Below are 10 point defects in crystals that contain sulfur with their distance to the site's neighbours and change in volume per atom, as calculated using VASP with r2SCAN+D3(BJ).

```
crystal     crystal structure                      defect  mean distance to neighbours (Å)  change in volume (%)
MoTeS                      Cm                    12.5% Bi                             2.92                   4.1
Ga4Se3S                  P3m1                    12.5% Hg                             2.67                   0.3
TiMoS4                  P-6m2  Nb-doped, cell of 24 atoms                             2.43                   0.3
TaWS4                   P-3m1                    12.5% As                             2.78                   0.1
HfTiSe2S2                P2/m  In-doped, cell of 24 atoms                             2.66                   1.6
Bi3Te2S                 P-3m1  Pb-doped, cell of 36 atoms                             3.19                  -0.2
ZrVSe2S2                P-3m1                      25% As                             2.50                  -2.2
Sn2SeS3                  P3m1                    16.7% Bi                             2.93                   1.7
W4Te2Se3S3               P3m1  Bi-doped, cell of 36 atoms                             2.89                   0.0
TaS2                     R-3m  Br-doped, cell of 24 atoms                             2.74                   2.0
```

Distance to the site's neighbours and change in volume per atom do not appear to be related in any clear way here. For MoTeS with 12.5% Bi and Bi-doped W4Te2Se3S3, distance to the site's neighbours is almost identical at 2.92 Å and 2.89 Å, whereas change in volume per atom differs clearly, at 4.1 % and 0.0 %. The largest change in volume per atom in the table belongs to MoTeS with 12.5% Bi (4.1 %), the smallest to ZrVSe2S2 with 25% As (-2.2 %).